We calculated the outward shift of the neighbours, maximum atomic spin moment, maximum gap near the Fermi level and defect formation energy of 6 zinc vacancies in crystals that contain oxygen with PBE, using Quantum ESPRESSO 7.5, and collected the results in the table below.

<table>
<tr><th>crystal</th><th>crystal structure</th><th>defect</th><th>mean outward shift of neighbours (Å)</th><th>max. spin moment of an atom (μB)</th><th>max. gap near the Fermi level (eV)</th><th>defect formation energy (eV)</th></tr>
<tr><td>MgZnO2</td><td>R-3m</td><td>Zn vacancy, cell of 27 atoms</td><td>0.14</td><td>0.16</td><td>2.773</td><td>4.695</td></tr>
<tr><td>Zn2SiO4</td><td>I-42d</td><td>Zn vacancy, cell of 27 atoms</td><td>0.11</td><td>0.19</td><td>2.839</td><td>6.136</td></tr>
<tr><td>Mg3ZnO4</td><td>R-3m</td><td>Zn vacancy, cell of 31 atoms</td><td>0.08</td><td>0.22</td><td>3.438</td><td>5.166</td></tr>
<tr><td>MgZn3O4</td><td>Pm</td><td>Zn vacancy (site 1 of 3), cell of 31 atoms</td><td>0.23</td><td>0.27</td><td>1.562</td><td>5.492</td></tr>
<tr><td>ZnBeO2</td><td>I-42d</td><td>Zn vacancy, cell of 31 atoms</td><td>0.18</td><td>0.36</td><td>2.294</td><td>4.666</td></tr>
<tr><td>Zn2Al3GaO8</td><td>R-3m</td><td>Zn vacancy, cell of 27 atoms</td><td>0.09</td><td>0.42</td><td>3.199</td><td>6.090</td></tr>
</table>

Here the ranking by maximum gap near the Fermi level is the ranking by outward shift of the neighbours in reverse, without a single exception. The largest outward shift of the neighbours in the table belongs to the Zn vacancy in MgZn3O4 (0.23 Å), and the smallest to the Zn vacancy in Mg3ZnO4 (0.08 Å).

The energies below are for neutral defects, with the pure elements as the reference for atoms added or removed.